# Mean nearest-neighbour distance and surface energy of films with (110) faces that contain silicon

The table below covers 7 films with (110) faces that contain silicon. The mean nearest-neighbour distance and surface energy in it were calculated with PET-MAD-S 1.6, using UPET.

```
crystal         crystal structure    film  mean nearest-neighbour distance (Å)  surface energy (J/m²)
K2SiF6(110)                 Fm-3m   8.6 Å                                 1.93                   0.25
TiVSi2Ge2(110)               F222   6.2 Å                                 2.44                   1.73
TiTaSi4(110)                 C2/m  10.2 Å                                 2.47                   2.14
WSi2(110)                  I4/mmm  13.7 Å                                 2.54                   2.24
SiTe2(110)                  I-42d  11.1 Å                                 2.46                   0.44
SiO2(110)                  rutile  15.0 Å                                 1.73                   1.38
HfTiSi2(110)               P2_1/m  15.1 Å                                 2.50                   2.27
```

Among these crystals, WSi2(110) has the largest mean nearest-neighbour distance, 2.54 Å, while SiO2(110) has the smallest, 1.73 Å. If you sort by surface energy, you'll see that the mean nearest-neighbour distance mostly goes up along with it, so a higher surface energy tends to come with a larger mean nearest-neighbour distance. Against the trend, TiVSi2Ge2(110) has a higher surface energy than SiTe2(110), 1.73 J/m² against 0.44 J/m², and a mean nearest-neighbour distance that is smaller, 2.44 Å against 2.46 Å.